A table of mean nearest-neighbour distance, density of states near the Fermi level and work function for films that contain tin

The table below collects the mean nearest-neighbour distance, density of states near the Fermi level and work function of 8 films that contain tin, all of them calculated with PBEsol in VASP.

\begin{tabular}{lrrrrr}
\hline
crystal & crystal structure & film & mean nearest-neighbour distance (Å) & DOS within 0.2 eV of the Fermi level (states/eV per atom) & work function (eV) \\
\hline
LaSn2(100) & Cmmm & 6.8 Å & 3.21 & 0.94 & 3.733 \\
SnBi(100) & I-4m2 & 12.4 Å & 3.10 & 0.51 & 3.983 \\
Al3Sn(100) & I4/mmm & 10.6 Å & 2.94 & 0.40 & 4.189 \\
Sn9As2(001) & – & 9 Å, As at the surface & 2.85 & 0.63 & 4.312 \\
Ti6HgSn3Pb2(110) & – & 7 Å, Pb at the surface & 2.84 & 0.93 & 4.083 \\
Li2AgSn2(001) & I4\_1/amd & 14.9 Å & 2.72 & 0.43 & 3.943 \\
MgAlSi2Sn(11-20) & – & 8 Å, Sn at the surface & 2.60 & 0.30 & 4.400 \\
Al3Au4Sn(001) & – & 12 Å, Sn at the surface & 2.60 & 0.38 & 4.320 \\
\hline
\end{tabular}

The mean nearest-neighbour distance broadly follows the density of states near the Fermi level, so that crystals whose density of states near the Fermi level is higher tend to have a mean nearest-neighbour distance that is larger too. Compare Ti6HgSn3Pb2(110) and SnBi(100). Although the density of states near the Fermi level of Ti6HgSn3Pb2(110) is higher (0.93 states/eV per atom against 0.51 states/eV per atom), its mean nearest-neighbour distance (2.84 Å) is smaller than the 3.10 Å of SnBi(100).